### The electronic permittivities of crystals that contain oxygen

The values in the table below are the electronic permittivities of 10 crystals that contain oxygen, calculated with PBE using VASP 6.6.1. The column with the mean atomic mass needs no calculation, as it is fixed by the formula.

| crystal | structure | mean atomic mass (u) | electronic relative permittivity |
|---|---|---|---|
| Sr2Bi2BrClO4 | Amm2 | 77.25 | 4.2 |
| BaHfMoO6 | F-43m | 56.42 | 6.2 |
| CdHBrO | P6_3mc | 52.33 | 4.0 |
| GeSnO3 | Amm2 | 47.87 | 5.4 |
| Li2TaNbO6 | R-3 | 38.37 | 5.9 |
| TaNbV2O10 | Pm | 38.27 | 5.3 |
| YAsO4 | I4_1/amd | 37.97 | 3.6 |
| TiSi2O6 | C2 | 22.23 | 2.8 |
| MgAl2SiO6 | P-6m2 | 20.23 | 3.6 |
| Li7AgO4 | P-43m | 18.37 | 3.6 |

Of all the crystals in the table, BaHfMoO6 has the highest electronic permittivity, at 6.2, while TiSi2O6 has the lowest, at 2.8. The electronic permittivity follows the mean atomic mass fairly well, in the sense that crystals whose mean atomic mass is higher mostly have a higher electronic permittivity too. Not every pair fits, though. Sr2Bi2BrClO4 has a mean atomic mass of 77.25 u and Li2TaNbO6 one of 38.37 u, so Sr2Bi2BrClO4 is the one with the higher mean atomic mass, and still its electronic permittivity of 4.2 is lower than the 5.9 of Li2TaNbO6. Although the mean atomic mass of Li2TaNbO6 (38.37 u) is close to that of YAsO4 (37.97 u), the two crystals are quite far apart in electronic permittivity, with 5.9 against 3.6.